Crystals that contain gallium and their volume per atom, density and c-axis Drude plasma energy

We calculated the volume per atom, density and c-axis Drude plasma energy of 12 crystals that contain gallium. The method was r2SCAN. The calculations ran in the unnamed plane-wave code. The column with the mean atomic mass needs no calculation. The formula determines it.

```
crystal    structure  volume per atom (Å³)  mean atomic mass (u)  density (g/cm³)  c-axis Drude plasma energy (eV)
Ga2CuIr       P4/mmm                 13.54                 98.80           12.116                            5.571
CaGaN         P4/nmm                 15.86                 41.27            4.321                            1.877
TiGa2Ag         P3m1                 16.97                 73.80            7.222                            2.525
GaAg         WC type                 16.99                 88.80            8.680                            7.808
Ga2SbAsN2       P3m1                 17.22                 60.69            5.851                            0.520
GaAu          P4/nmm                 17.57                133.35           12.605                            6.820
SrGa2Pt3      P6/mmm                 18.36                135.38           12.242                            8.872
SrZn3Ga         I4mm                 20.07                 70.70            5.848                            6.147
SrGa2Au3      P6/mmm                 20.64                136.33           10.969                            7.660
YGa2          P6/mmm                 20.83                 76.12            6.069                            4.211
LaAl2Ga2       P-3m1                 22.87                 66.46            4.825                            4.492
SrGa2         P6/mmm                 25.69                 75.69            4.892                            2.714
```

As a rule, a higher c-axis Drude plasma energy goes with a higher mean atomic mass in this table. Not every pair follows the trend. For SrZn3Ga, the c-axis Drude plasma energy is 6.147 eV and the mean atomic mass is 70.70 u. For YGa2, they are 4.211 eV and 76.12 u. So SrZn3Ga has the higher c-axis Drude plasma energy but the lower mean atomic mass. GaAg and GaAu also depart from the tendency: GaAg has the higher c-axis Drude plasma energy (7.808 eV against 6.820 eV), yet its mean atomic mass is lower (88.80 u against 133.35 u). GaAg and SrGa2Au3 have nearly the same c-axis Drude plasma energy: 7.808 eV and 7.660 eV. Their mean atomic masses differ clearly: 88.80 u and 136.33 u. The c-axis Drude plasma energy ranges from 0.520 eV for Ga2SbAsN2 to 8.872 eV for SrGa2Pt3.